# Calculated mean nearest-neighbour distance and bulk modulus for crystals that contain indium

This table holds calculated mean nearest-neighbour distance and bulk modulus for 20 crystals that contain indium. The method was MACE-MPA-0+D3(BJ), and the program was MACE 0.3.16.

| crystal | structure | mean nearest-neighbour distance (Å) | bulk modulus (GPa) |
|---|---|---|---|
| In4I3Cl | P3m1 | 3.07 | 6 |
| LiInBiSb7Te14 | Pm | 3.00 | 38 |
| AlInBi2 | F-43m | 2.80 | 41 |
| InSbSe3 | R3m | 2.77 | 38 |
| In3Sb3Te2SeS6 | Cm | 2.68 | 34 |
| GaIn3Te2SeS | Cm | 2.64 | 26 |
| In4Se3S | C2/m | 2.61 | 31 |
| In6SbAs2P3 | P3m1 | 2.59 | 60 |
| GaIn5As5P | Pm | 2.56 | 61 |
| GaInSe2 | Pmn2_1 | 2.52 | 32 |
| Al6In2Te2Se3S3 | P3m1 | 2.52 | 29 |
| GaInCdSe4 | I-4 | 2.50 | 37 |
| Ga2In8As8PN | C2 | 2.48 | 63 |
| La4ScIn3O12 | P-1 | 2.19 | 153 |
| MgIn4CdO8 | F-43m | 2.14 | 132 |
| Zn2GaIn3O8 | R-3m | 2.05 | 148 |
| AlGaIn3N5 | R3m | 2.01 | 127 |
| ScAlIn2N4 | P-42m | 2.00 | 134 |
| Zn2Al2GaInO8 | C2/m | 1.96 | 175 |
| YAl2Ga2InN6 | P1 | 1.95 | 157 |

At the ends of the bulk modulus range stand In4I3Cl, with 6 GPa, and Zn2Al2GaInO8, with 175 GPa. Bulk modulus and mean nearest-neighbour distance tend to move in opposite directions in this table.

AlInBi2 and Al6In2Te2Se3S3 go against this tendency. The bulk modulus of AlInBi2 is 41 GPa and that of Al6In2Te2Se3S3 is 29 GPa, but the mean nearest-neighbour distance of AlInBi2, 2.80 Å, is larger than that of Al6In2Te2Se3S3, 2.52 Å. Averaged over the 4 crystals that contain oxygen, the bulk modulus is 152 GPa, against 57 GPa for the rest.